Using GPAW with LDA, lattice parameters a were calculated for 15 crystals of space group I-42m that contain sulfur. The table gives the results. Mean atomic masses come from the formulas, not from the calculations.

```
crystal     a (Å)  mean atomic mass (u)
Hf4Si3GeS4  4.952                  83.3
AlGaCu2S4   5.206                  44.0
Cu2ZnSnS4   5.314                  54.9
GaTlCu2S4   5.411                  66.2
ScGaCu2S4   5.414                  46.3
ZnAg2SnS4   5.418                  66.0
Zn2GaAgS4   5.428                  54.6
CdCu2SnS4   5.467                  60.8
Li2CdSnS4   5.557                  46.7
Mg2GaAuS4   5.605                  55.4
Mg2GaAgS4   5.621                  44.3
CdAu2SnS4   5.696                  94.2
NaAg2SbS4   6.058                  61.1
NaAg2BiS4   6.119                  72.0
Na2SrGeS4   7.032                  41.8
```

No clear relation between lattice parameter a and mean atomic mass shows up in this table. The 3 crystals that contain sodium have a mean lattice parameter a of 6.403 Å. The others average 5.424 Å.